Computed density and volume per atom for crystals with the cubic perovskite structure that contain oxygen

For 6 crystals with the cubic perovskite structure that contain oxygen, the table lists density and volume per atom. These are calculated values, obtained with PBE+U in GPAW 26.7.0. Just to be clear, the mean atomic masses are not computed results but are simply derived from the formulae.

```
crystal  density (g/cm³)  mean atomic mass (u)  volume per atom (Å³)
SrTiO3              4.97                  36.7                  12.3
LiWO3               6.74                  47.8                  11.8
NaWO3               7.08                  51.0                  11.9
CuWO3               8.31                  59.1                  11.8
SrHfO3              7.27                  62.8                  14.4
AgWO3               9.28                  67.9                  12.2
```

If you compare two crystals, the one with the higher mean atomic mass usually has the higher density as well. SrHfO3 has a higher mean atomic mass than CuWO3 (62.8 u against 59.1 u), but its density, 7.27 g/cm³, is lower than that of CuWO3, 8.31 g/cm³. SrHfO3 is the less dense of the two even though its atoms are heavier. The reason is that they take up more room, 14.4 Å³ per atom against 11.8 Å³ for CuWO3. Of all the crystals here, AgWO3 has the highest density (9.28 g/cm³) and SrTiO3 the lowest (4.97 g/cm³).